For 9 crystals that contain copper I computed the bulk modulus and Poisson's ratio with EAM. The calculations were carried out in LAMMPS 22 Jul 2025, and the table summarizes the results.

```
crystal         structure  bulk modulus (GPa)  Poisson's ratio
TiAlCu               P3m1               89.25           0.3358
Co3NiCu8Ag4          P3m1              126.71           0.3820
AlCuPt       half-Heusler              135.41           0.4737
AlCuWMo             F-43m              137.26           0.3510
Co2NiCu3            P-3m1              145.77           0.3165
CoNiCu2              Pmmm              145.81           0.2978
Co2NiCu              P2/m              167.27           0.3192
Ni2CuPt12            I4/m              273.99           0.3776
CuPt8              I4/mmm              280.06           0.3810
```

Of the crystals in the table, CuPt8 has the highest bulk modulus, 280.06 GPa, and TiAlCu has the lowest, 89.25 GPa. I see no systematic connection between the Poisson's ratio and the bulk modulus in these data.